Table of surface energy and band gap: films that contain lead

Values: surface energy and band gap of 9 films that contain lead, obtained from PBEsol calculations run in VASP 6.6.1.

| crystal | crystal structure | film | surface energy (J/m²) | band gap (eV) |
|---|---|---|---|---|
| PbF2(001) | P2_12_12_1 | 4.0 Å | 0.222 | 4.984 |
| MgPbSeS(11-20) | P-6m2 | 9.9 Å | 0.490 | 0.963 |
| GePb3C2(11-20) | P3m1 | 3.9 Å | 0.361 | 0.000 |
| WPbO4(001) | I4_1/a | 8.9 Å | 0.327 | 2.955 |
| Pb5Te3Se2(11-20) | R-3m | 6.7 Å | 0.509 | 0.000 |
| Pb4Te2SeS(010) | C2/m | 8.8 Å | 0.338 | 0.953 |
| PbSnS2(110) | P4/mmm | 11.8 Å | 0.166 | 0.953 |
| Pb5TeSeS3(11-20) | R3m | 4.3 Å | 0.257 | 1.540 |
| NbCoPb(110) | half-Heusler | 8.5 Å | 1.972 | 0.000 |

The surface energy ranges from 0.166 J/m² for PbSnS2(110) to 1.972 J/m² for NbCoPb(110). Where the band gap is larger, the surface energy tends to be lower. WPbO4(001) goes against this: its band gap is larger than that of PbSnS2(110) (2.955 eV against 0.953 eV), yet its surface energy is higher (0.327 J/m² against 0.166 J/m²).